Effective electron mass and band gap of crystals that contain rhodium

The table gives the effective electron mass and band gap calculated for 6 crystals that contain rhodium. The calculations were performed with SIESTA at the PBE level. The mean atomic mass was obtained from the formula and not from the calculations.

| crystal | structure | electron mass (mₑ) | mean atomic mass (u) | band gap (eV) |
|---|---|---|---|---|
| CaRh2O4 | spinel | 1.00 | 44.27 | 1.202 |
| Cs4AgRhC4 | P-3m1 | 0.52 | 79.05 | 0.975 |
| Cs4AuRhC4 | P-3m1 | 0.41 | 87.96 | 0.916 |
| MgZnRh4O8 | F-43m | 0.59 | 44.95 | 0.827 |
| CuRhO2 | R-3m | 0.51 | 49.61 | 0.651 |
| RhAgO2 | R-3m | 0.40 | 60.69 | 0.370 |

Of all entries, CaRh2O4 shows the largest effective electron mass (1.00 mₑ) and RhAgO2 the smallest (0.40 mₑ). A tendency for the mean atomic mass to be lower in crystals whose effective electron mass is larger can be seen in the table. Contrary to this tendency, Cs4AgRhC4 has a larger effective electron mass than CuRhO2 (0.52 mₑ against 0.51 mₑ), while its mean atomic mass is higher (79.05 u against 49.61 u). Nearly the same effective electron mass is calculated for Cs4AgRhC4 (0.52 mₑ) and CuRhO2 (0.51 mₑ), while the values of the mean atomic mass, 79.05 u and 49.61 u, are clearly different.

It should be kept in mind that such calculations give no indication of whether every one of these crystals can be synthesized. Some are known only on paper.